### Minimum direct gap, electron affinity, effective hole mass and mean nearest-neighbour distance for a set of sheets that contain oxygen

In the table below are the minimum direct gap, electron affinity, effective hole mass and mean nearest-neighbour distance of 10 sheets that contain oxygen. These values were not taken from elsewhere but calculated by us with rev-vdW-DF2 in VASP.

| crystal | form | minimum direct gap (eV) | electron affinity (eV) | hole mass (mₑ) | mean nearest-neighbour distance (Å) |
|---|---|---|---|---|---|
| Tl2O | single layer | 1.00 | 4.003 | 0.231 | 2.551 |
| LiSbO2 | 2 layers | 2.14 | 3.575 | 0.722 | 1.993 |
| B2O3 | 2 layers | 5.47 | 2.385 | 1.268 | 1.374 |
| PdSeO3 | single layer | 1.25 | 4.327 | 2.039 | 1.800 |
| PtO2 | 3 layers | 1.93 | 5.829 | 1.962 | 2.046 |
| PbC2O4 | single layer | 3.01 | 3.072 | 2.236 | 1.421 |
| MgSnO2 | single layer | 2.24 | 3.375 | 1.613 | 2.066 |
| GeO | 2 layers | 1.57 | 3.718 | 1.687 | 2.083 |
| HfSnO3 | 2 layers | 3.41 | 2.615 | 0.815 | 2.102 |
| V2PbO6 | 2 layers | 1.93 | 5.800 | 5.532 | 1.797 |

Among these crystals, PtO2 has the largest electron affinity, at 5.829 eV, while B2O3 has the smallest, at 2.385 eV. There is a general tendency for the minimum direct gap to be smaller where the electron affinity is larger, even if not every crystal follows it. Against this trend, PtO2 combines a larger electron affinity than Tl2O (5.829 eV versus 4.003 eV) with a minimum direct gap that is larger (1.93 eV versus 1.00 eV).